# Calculated band gap on the k-point mesh and maximum atomic spin moment for crystals of space group C2/c that contain fluorine

For 12 crystals of space group C2/c that contain fluorine, band gap on the k-point mesh and maximum atomic spin moment were calculated with r2SCAN using VASP. The results are listed below. Geometries come from an earlier relaxation with PBE+U. Gaps under 0.1 eV are given as zero.

| crystal | gap on the k-point mesh (eV) | max. spin moment of an atom (μB) |
|---|---|---|
| MgFeF5 | 2.5 | 4.3 |
| MnAsO2F2 | 0.8 | 3.8 |
| LiV2F7 | 0.8 | 1.9 |
| BaInFeF7 | 0.8 | 3.7 |
| Fe2AgSnF9 | 1.1 | 4.2 |
| CoAg2F5 | 0.5 | 3.1 |
| FeCu2AgF7 | 0.0 | 3.8 |
| BaAlCoF7 | 2.0 | 2.8 |
| RbFeNiF6 | 1.2 | 4.3 |
| CrCdF5 | 2.6 | 2.9 |
| KCoCu2F7 | 0.3 | 2.8 |
| BaScCoF7 | 1.9 | 2.8 |

No clear link between band gap on the k-point mesh and maximum atomic spin moment appears in these data. At the top of the band gap on the k-point mesh range is CrCdF5 with 2.6 eV. At the bottom is FeCu2AgF7 with 0.0 eV.